Values: volume per atom and density of 14 crystals of space group P6/mmm, obtained from PBE calculations run in the unnamed code. The mean atomic mass follows directly from the formula.

```
crystal  volume per atom (Å³)  density (g/cm³)  mean atomic mass (u)
Si3C2                    18.1             1.98                    22
Si6C                     16.5             2.60                    26
Ca3As                    29.5             2.75                    49
GaSe5                    41.2             3.12                    77
RbZn2                    32.1             3.73                    72
Ti4B                     16.8             4.00                    40
Ge4P                     26.1             4.09                    64
RbAl2O3                  12.3             4.22                    31
WSi2C3                   17.1             4.47                    46
CrCuTe3                  32.3             5.12                   100
InSe                     28.2             5.72                    97
Zr2C                     16.4             6.56                    65
NaRu3                    16.2             8.38                    82
Ir3C2                    14.8            13.48                   120
```

Broadly, mean atomic mass and density rise together, so a higher mean atomic mass usually means a higher density. GaSe5 goes against this: its mean atomic mass is higher than that of WSi2C3 (77 u against 46 u), yet its density is lower (3.12 g/cm³ against 4.47 g/cm³). Volume per atom is 41.2 Å³ for GaSe5 and 17.1 Å³ for WSi2C3. This difference is why GaSe5 is less dense despite its heavier atoms. The density is highest for Ir3C2, at 13.48 g/cm³, and lowest for Si3C2, at 1.98 g/cm³.